The table lists the elastic constant C44 and volume per atom of 9 crystals of space group R3m, which we calculate with PET-OMat-S in UPET.

| crystal | C44 (GPa) | volume per atom (Å³) |
|---|---|---|
| ScAlBi2 | 2.29 | 36.037 |
| CdPb4Te4Se | 16.58 | 32.916 |
| ZnHgTeSe | 15.59 | 30.144 |
| Mg2Pb3Se2S3 | 38.22 | 24.337 |
| AlGa4Sb3N2 | 22.53 | 22.118 |
| NiAgPI | 1.92 | 21.066 |
| ZrNbSiGe | 93.72 | 18.825 |
| TiAl3Ni3Mo | 45.82 | 13.434 |
| VSi4C5 | 85.87 | 10.720 |

- As a tendency, the table pairs a higher elastic constant C44 with a smaller volume per atom.
- CdPb4Te4Se and NiAgPI go against this tendency: CdPb4Te4Se has the higher elastic constant C44 (16.58 GPa against 1.92 GPa), yet its volume per atom is larger, 32.916 Å³ against 21.066 Å³.
- Of all entries, ZrNbSiGe shows the highest elastic constant C44 (93.72 GPa) and NiAgPI the lowest elastic constant C44 (1.92 GPa).